The table lists the bulk modulus, volume per atom, density and Young's modulus of 6 crystals of three elements. All values were calculated with optB86b-vdW in VASP.

| crystal | bulk modulus (GPa) | volume per atom (Å³) | density (g/cm³) | Young's modulus (GPa) |
|---|---|---|---|---|
| Sc4Al3Ru (Im-3m) | 97.6 | 18.25 | 4.12 | 142.2 |
| Mg3ZnO4 (Cmmm) | 163.9 | 9.54 | 4.40 | 263.7 |
| Mg3ZnO4 (P4/mmm) | 164.1 | 9.55 | 4.39 | 271.1 |
| MoSiGe (P3_212) | 186.5 | 14.42 | 7.55 | 308.4 |
| AlRu2Si (P4/mmm) | 239.2 | 12.89 | 8.28 | 312.3 |
| ZrRu3C (Pm-3m) | 275.3 | 13.52 | 9.98 | 412.4 |

Looking at the volume per atom and the density together, we find no clear relation between them. The density follows from two numbers. These are the mean atomic mass in u and the volume per atom in Å³. Their ratio times 1.6605 gives the density in g/cm³. We split the table into two groups. The 3 crystals that contain ruthenium have a mean volume per atom of 14.89 Å³. The others average 11.17 Å³. The volume per atom is largest for Sc4Al3Ru, at 18.25 Å³. It is smallest for Mg3ZnO4 (Cmmm), at 9.54 Å³.